Each row is one of 10 crystals that contain magnesium. The columns hold Grüneisen parameter and bulk modulus. The values come from PET-OMAD-S calculations run in UPET.

```
crystal                    Grüneisen parameter at 300 K  bulk modulus (GPa)
Mg3ZnS4 (P-43m)                                   0.522               60.31
LiMgP (half-Heusler)                              1.232               52.29
NaMg5 (P-62m)                                     1.332               28.77
LiMg7 (P-6m2)                                     1.514               33.19
RbMgF3 (cubic perovskite)                         1.600               71.71
Mg4NiAg3Sb4 (P-43m)                               1.910               67.30
LiMgPtSn (F-43m)                                  1.911               90.52
Mg2FeH6 (Fm-3m)                                   2.182               77.46
MgZn3O4 (Pm-3m)                                   2.374              173.49
MgAgPdSn (F-43m)                                  2.772               97.76
```

The bulk modulus ranges from 28.77 GPa for NaMg5 to 173.49 GPa for MgZn3O4. Where the bulk modulus is higher, the Grüneisen parameter is usually larger too. Mg3ZnS4 and NaMg5 are one exception to this. The bulk modulus of Mg3ZnS4 is higher (60.31 GPa against 28.77 GPa). Its Grüneisen parameter is smaller (0.522 against 1.332).